### Change in volume per atom, distance to the site's neighbours, maximum gap near the Fermi level and substitution energy of point defects in crystals that contain selenium: calculated values

Calculated values of the change in volume per atom, distance to the site's neighbours, maximum gap near the Fermi level and substitution energy are reported here for 17 point defects in crystals that contain selenium. All calculations were carried out in the unnamed plane-wave code at the r2SCAN level.

| crystal | crystal structure | defect | change in volume (%) | mean distance to neighbours (Å) | max. gap near the Fermi level (eV) | substitution energy (eV) |
|---|---|---|---|---|---|---|
| MgSe | zinc blende | Ca-doped, cell of 54 atoms | 1.151 | 2.78 | 3.3 | -0.8 |
| Mg2Cd3Se5 | I-4m2 | I-doped, cell of 50 atoms | 1.977 | 3.03 | 1.8 | 1.4 |
| Zn3Ga2Se6 | R3 | S-doped, cell of 33 atoms | -1.004 | 2.37 | 1.8 | -0.3 |
| Zn5Se2S3 | I-4m2 | Bi-doped, cell of 50 atoms | 2.342 | 2.76 | 1.7 | 3.6 |
| Mg2CdSe3 | Cc | P-doped, cell of 36 atoms | -0.269 | 2.56 | 1.6 | 3.0 |
| Ga2Se3 | I4_1md | Sb-doped, cell of 40 atoms | 1.372 | 2.63 | 1.4 | 2.1 |
| Na3SbSeS3 | R3m | Mo-doped, cell of 32 atoms | -1.107 | 2.28 | 1.4 | -0.6 |
| Mg2Zn2HgSe5 | I-4m2 | As-doped, cell of 50 atoms | 0.162 | 2.56 | 1.3 | 3.2 |
| Zn3CdTe2SeS | Cm | Br-doped, cell of 32 atoms | 3.119 | 2.84 | 1.3 | 1.3 |
| Cd3SeS2 | Imm2 | Te-doped, cell of 30 atoms | 2.220 | 2.79 | 1.3 | 0.7 |
| ZnSe | wurtzite | Ge-doped, cell of 36 atoms | 1.889 | 2.68 | 1.1 | 2.4 |
| Zn3Cd2Se4S | R3m | In-doped, cell of 40 atoms | 0.974 | 2.61 | 1.0 | 1.2 |
| ZnAg2GeSe4 | I-4 | Sn-doped, cell of 40 atoms | 1.222 | 2.55 | 0.6 | -0.3 |
| Cd7HgTe2Se6 | Amm2 | I-doped, cell of 32 atoms | 3.036 | 3.05 | 0.6 | 0.9 |
| ZnCdTeSe | Cm | Ga-doped, cell of 24 atoms | 1.600 | 2.66 | 0.6 | 1.1 |
| CdSe | wurtzite | Si-doped, cell of 36 atoms | 0.004 | 2.61 | 0.4 | 4.3 |
| Mg3Pb4Se4S3 | R3m | Cl-doped, cell of 42 atoms | -0.260 | 3.02 | 0.4 | -0.3 |

The values show no evident connection between the substitution energy and the change in volume per atom. All defects are neutral. Their energies are given for atoms exchanged with the pure elements.